We used MACE with MACE-MPA-0 to calculate the density, volume per atom and formation energy of 8 crystals of three elements. The table shows what came out. We did not need any calculation for the mean atomic mass, because it comes straight from the formula.

| crystal | structure | density (g/cm³) | mean atomic mass (u) | volume per atom (Å³) | formation energy (eV/atom) |
|---|---|---|---|---|---|
| CrWP4 | Cm | 7.13 | 60 | 13.97 | −0.357 |
| Hg2SbCl | R3m | 6.52 | 140 | 35.57 | −0.211 |
| Zr2BC | P4/mmm | 6.07 | 51 | 14.04 | −0.606 |
| ScIn3N4 | P3m1 | 5.90 | 56 | 15.68 | −0.387 |
| ZnCoTe2 | P3m1 | 5.89 | 95 | 26.75 | −0.112 |
| TiGaO3 | R3c | 5.21 | 33 | 10.56 | −2.425 |
| Sc5Al2N7 | R-3m | 4.20 | 27 | 10.64 | −1.712 |
| K7LiO4 | P-43m | 2.23 | 29 | 21.42 | −1.094 |

Most of the time, the crystals whose formation energy is higher are also the ones whose volume per atom is larger. CrWP4 and K7LiO4 depart from this pattern. The formation energy is higher for CrWP4 (−0.357 eV/atom) than for K7LiO4 (−1.094 eV/atom), yet the volume per atom of CrWP4, at 13.97 Å³, is smaller than the 21.42 Å³ found for K7LiO4. The largest volume per atom we found belongs to Hg2SbCl, at 35.57 Å³. The smallest belongs to TiGaO3, at 10.56 Å³.